Calculated defect formation energy and maximum shift of a host atom for point defects in crystals that contain antimony

For 10 point defects in crystals that contain antimony we computed the defect formation energy and maximum shift of a host atom with PBE+D3(BJ) in VASP 6.6.1, and the results are collected in the table.

| crystal | crystal structure | defect | defect formation energy (eV) | max. shift of a host atom (Å) |
|---|---|---|---|---|
| BiSb3Se6 | R3m | Sb interstitial, cell of 31 atoms | 2.12 | 1.0 |
| BiSb3Te6 | Cm | Bi-on-Te antisite (site 2 of 6), cell of 30 atoms | 0.59 | 0.1 |
| ScSb3Te2Se4 | R3m | H interstitial, cell of 31 atoms | 1.06 | 0.2 |
| Cd2Sb2Te5 | P-3m1 | Te interstitial, cell of 37 atoms | 2.37 | 1.1 |
| Sb4Te3Se3 | C2/m | Sb interstitial, cell of 31 atoms | 1.62 | 1.2 |
| BiSbTe3 | P2_1/m | Bi-on-Sb antisite, cell of 30 atoms | -0.27 | 0.1 |
| BiSbTe2S | R3m | Te interstitial, cell of 36 atoms | 2.29 | 3.0 |
| Bi2Sb2Te3Se3 | C2/m | Bi-on-Te antisite (3-fold site), cell of 30 atoms | 0.60 | 0.1 |
| Sb2TeSe2 | R3m | Sb-on-Te antisite, +2% biaxial strain in the (0001) plane, cell of 35 atoms | 0.69 | 0.2 |
| Sb2Se3 | R-3m | Sb-on-Se antisite (6-fold site), cell of 35 atoms | 1.99 | 0.1 |

Most crystals with a higher defect formation energy also show a larger maximum shift of a host atom, but this holds as a tendency rather than a rule. Compare the Sb-on-Se antisite in Sb2Se3 with the Sb-on-Te antisite in Sb2TeSe2. Although the Sb-on-Se antisite in Sb2Se3 has a higher defect formation energy (1.99 eV versus 0.69 eV), its maximum shift of a host atom is smaller (0.1 Å versus 0.2 Å). The defect energies are for neutral defects, with atoms exchanged with the pure elements.